The table lists the defect formation energy and outward shift of the neighbours of 7 point defects in crystals that contain iodine, calculated at the SevenNet-0+D3(BJ) level with SevenNet.

<table>
<tr><th>crystal</th><th>crystal structure</th><th>defect</th><th>defect formation energy (eV)</th><th>mean outward shift of neighbours (Å)</th></tr>
<tr><td>Sb4Se3SI4</td><td>Pm</td><td>Se vacancy (site 2 of 3), cell of 23 atoms</td><td>1.225</td><td>−0.34</td></tr>
<tr><td>SbI3</td><td>P-31m</td><td>I vacancy, cell of 23 atoms</td><td>1.424</td><td>0.21</td></tr>
<tr><td>Sb2SeSI2</td><td>Pmn2_1</td><td>S-on-Sb antisite (3-fold site), cell of 24 atoms</td><td>1.467</td><td>0.00</td></tr>
<tr><td>SbSI</td><td>Pnma</td><td>S vacancy, cell of 23 atoms</td><td>1.474</td><td>−0.17</td></tr>
<tr><td>PbI2</td><td>P6_3mc</td><td>Pb vacancy (site 1 of 2), cell of 35 atoms</td><td>2.449</td><td>−0.10</td></tr>
<tr><td>Cs3I2Br</td><td>Cmmm</td><td>Cs vacancy (next to 4 Br, 6 Cs and 4 I), cell of 23 atoms</td><td>2.801</td><td>−0.01</td></tr>
<tr><td>Na6ICl5</td><td>Cmmm</td><td>Na vacancy (site 1 of 4), cell of 23 atoms</td><td>3.119</td><td>−0.02</td></tr>
</table>

The present results reveal no clear association between defect formation energy and outward shift of the neighbours.

All defects are neutral, and their energies refer to the exchange of atoms with the pure elements.